Computed density of states near the Fermi level and work function of selected films that contain platinum

Listed here are 16 films that contain platinum together with their density of states near the Fermi level and work function, each obtained from a PBE calculation in SIESTA. The calculations start from structures that had been relaxed beforehand with PBEsol.

```
crystal           crystal structure    film  DOS within 0.2 eV of the Fermi level (states/eV per atom)  work function (eV)
VPt2(010)                      Immm   3.8 Å                                                      1.789                 5.2
NiPtRu2(010)                     Cm   6.6 Å                                                      1.666                 4.5
Co2Ni2Pt(11-20)                 R3m   3.9 Å                                                      1.366                 4.3
CoPt(110)                    P4/mmm  11.3 Å                                                      1.256                 4.9
NiCu2Pt(110)                   Pmm2   8.5 Å                                                      1.079                 5.2
Cu3Pt2(10-11)                  R-3m   6.9 Å                                                      0.836                 5.0
NbPt2(010)                     Immm   9.9 Å                                                      0.825                 4.4
Ti2NiPtSi2(010)              P2_1/m   7.4 Å                                                      0.818                 4.3
NiPtMo(100)                    Imm2   5.4 Å                                                      0.779                 4.5
TiAl3NiPt(010)                 Amm2   7.8 Å                                                      0.611                 4.1
PtSn4(001)                     Ccce   9.6 Å                                                      0.537                 4.2
Al2NiCuPt(11-20)               P3m1   4.1 Å                                                      0.492                 4.4
PdPtTe2(11-20)                P-3m1   6.3 Å                                                      0.429                 4.6
Ni2Pd3PtSi3(010)               Amm2   5.3 Å                                                      0.349                 4.5
CoPtSi2(010)                 Pmc2_1  11.8 Å                                                      0.312                 4.5
Pt4SiGe(100)                   C2/m  13.3 Å                                                      0.258                 4.8
```

No clear connection between the density of states near the Fermi level and the work function can be seen among these crystals. For the 4 crystals in the table that contain silicon, the mean density of states near the Fermi level comes to 0.434 states/eV per atom. The remaining crystals have a mean of 0.972 states/eV per atom. At 1.789 states/eV per atom, the density of states near the Fermi level of VPt2(010) is the highest listed here. The lowest value, 0.258 states/eV per atom, is that of Pt4SiGe(100).